Debye temperature, density, Young's modulus and longitudinal speed of sound for a set of crystals that contain gallium

Calculations with PBE in GPAW were carried out for 9 crystals that contain gallium, and the resulting Debye temperature, density, Young's modulus and longitudinal speed of sound are collected in the table.

| crystal | structure | elastic Debye temperature (K) | density (g/cm³) | Young's modulus (GPa) | longitudinal speed of sound (km/s) |
|---|---|---|---|---|---|
| GaRu | CsCl type | 415 | 10.205 | 239 | 5.66 |
| GaAl3As4 | P-43m | 365 | 3.947 | 99 | 5.50 |
| TaGaC2 | P6_3mc | 381 | 8.169 | 163 | 5.40 |
| GaAlAs2 | P-4m2 | 350 | 4.304 | 99 | 5.25 |
| Ga4As3P | Pmm2 | 343 | 4.769 | 104 | 5.07 |
| GaInS3 | R32 | 291 | 4.486 | 69 | 5.02 |
| Al2GaSb2As | I-4m2 | 295 | 4.412 | 80 | 4.67 |
| GaPt3 | Cu3Au type | 282 | 17.777 | 209 | 4.25 |
| AlGaSe3 | Cc | 238 | 4.233 | 47 | 3.55 |

The lowest density is obtained for GaAl3As4 (3.947 g/cm³) and the highest density for GaPt3 (17.777 g/cm³). Young's modulus and density follow each other loosely: the crystals with a higher Young's modulus are mostly those with a higher density. A counterexample is given by GaAl3As4 and GaInS3. Although GaAl3As4 has the higher Young's modulus (99 GPa against 69 GPa), a lower density is obtained for it (3.947 g/cm³ against 4.486 g/cm³). When only the 4 crystals that contain aluminium are considered, the mean density is 4.224 g/cm³. The rest average 9.081 g/cm³.